# Mean nearest-neighbour distance, elastic constant C44 and shear modulus of crystals of two elements

Calculated values of the mean nearest-neighbour distance, elastic constant C44 and shear modulus for 16 crystals of two elements are collected in the table. The calculations used PET-OMat-S+D3(BJ) in UPET.

| crystal | mean nearest-neighbour distance (Å) | C44 (GPa) | shear modulus (GPa) |
|---|---|---|---|
| CO2 (P4_12_12) | 1.38 | 197 | 146.10 |
| TiC (zinc blende) | 2.03 | 66 | 49.42 |
| Sc4C3 (R-3m) | 2.18 | 53 | 38.87 |
| BaO (rock salt) | 2.78 | 35 | 38.69 |
| Al2S3 (P-3m1) | 2.36 | 12 | 29.29 |
| MgTe2 (Pa-3) | 2.82 | 28 | 25.82 |
| GeO2 (P4_12_12) | 1.77 | 43 | 22.49 |
| Sb2Se3 (R-3m) | 2.84 | 24 | 19.87 |
| Bi3Sb5 (R3m) | 2.96 | 24 | 19.45 |
| TaF5 (I4/m) | 1.91 | 13 | 18.31 |
| AlSe (P6_3mc) | 2.46 | 9 | 17.98 |
| InS (P-6m2) | 2.54 | 11 | 17.77 |
| VBr2 (CdI2 type) | 2.62 | 11 | 17.60 |
| VI2 (CdI2 type) | 2.81 | 10 | 14.95 |
| InSe (P6_3mc) | 2.66 | 9 | 14.13 |
| PF5 (I4/m) | 1.62 | 14 | 13.58 |

The 3 crystals that contain carbon have a mean elastic constant C44 of 105 GPa. For the others, the mean is 19 GPa. In most cases, a crystal with a higher elastic constant C44 also has a higher shear modulus. The tendency does not hold for PF5 and AlSe: PF5 has the higher elastic constant C44, 14 GPa against 9 GPa, but a lower shear modulus, 13.58 GPa against 17.98 GPa. A second exception involves Bi3Sb5 and Al2S3. Bi3Sb5 has the higher elastic constant C44 (24 GPa against 12 GPa), yet its shear modulus of 19.45 GPa is lower than the 29.29 GPa found for Al2S3.